Below are 9 films that contain silicon with their minimum direct gap and ionisation energy, calculated with RPBE using SIESTA 5.4.2. Before the calculations, each structure was relaxed with PBEsol.

```
crystal,crystal structure,film,minimum direct gap (eV),ionisation energy (eV)
Si2GeC(010),Cm,6.8 Å,0.45,4.8
Si2Ge3Sn(100),I-4m2,"8.1 Å, H-capped",1.01,4.3
Si3Ge2(100),C2/m,"9.8 Å, H-capped",1.12,4.5
Si3Sn(11-20),R3m,"6.1 Å, H-capped",1.56,4.7
ZnSiN2(11-20),R-3m,8.5 Å,1.64,4.9
Si3N4(0001),P6_3/m,7.3 Å,1.86,5.6
Al4SiO8(001),C2/m,7.4 Å,2.51,6.4
SiC(10-10),P6_3mc,"5.3 Å, H-capped",3.29,5.1
SiO2(100),P2_1,4.4 Å,5.78,8.3
```

On the whole, the minimum direct gap and the ionisation energy rise together, though not in every case. The tendency does not hold for Si3Ge2(100) and Si2GeC(010). With 1.12 eV, Si3Ge2(100) has a larger minimum direct gap than Si2GeC(010) (0.45 eV), while its ionisation energy, 4.5 eV, is lower than that of Si2GeC(010) (4.8 eV). Averaged over the 3 crystals that contain germanium, the ionisation energy is 4.5 eV. For the others it is 5.8 eV. Of all entries, SiO2(100) has the highest ionisation energy (8.3 eV) and Si2Ge3Sn(100) the lowest ionisation energy (4.3 eV).